**Volume per atom and density for crystals of space group Pmm2**

The values in the table are not measured but calculated: volume per atom and density for 9 crystals of space group Pmm2, obtained with PBE in VASP.

\begin{tabular}{lrr}
\hline
crystal & volume per atom (Å³) & density (g/cm³) \\
\hline
HfVSiGe & 16.04 & 8.54 \\
Al12CuIr3 & 15.59 & 6.42 \\
Ba2Ge2SO5 & 16.13 & 5.48 \\
HfWC2 & 11.75 & 13.65 \\
AlCo & 12.24 & 5.83 \\
CsLaAl2Ge2 & 27.92 & 4.67 \\
AlBiO3 & 12.85 & 7.34 \\
Al3InSb2P2 & 26.52 & 3.92 \\
Zn5CdO6 & 13.07 & 5.67 \\
\hline
\end{tabular}

Crystals with a larger volume per atom mostly have a lower density. A case that runs against it is HfVSiGe, whose volume per atom of 16.04 Å³ exceeds the 12.24 Å³ of AlCo, while its density of 8.54 g/cm³ is higher than the value for AlCo, 5.83 g/cm³. For HfVSiGe, the larger volume per atom would by itself lower the density. Its atoms, however, are heavier on average than those of AlCo (82.54 u against 42.96 u), and this is why HfVSiGe ends up the denser of the two. Looking down the volume per atom column, the largest value belongs to CsLaAl2Ge2 (27.92 Å³) and the smallest to HfWC2 (11.75 Å³).

With PBE, calculated volumes usually come out a little too large, so the densities come out a little too low.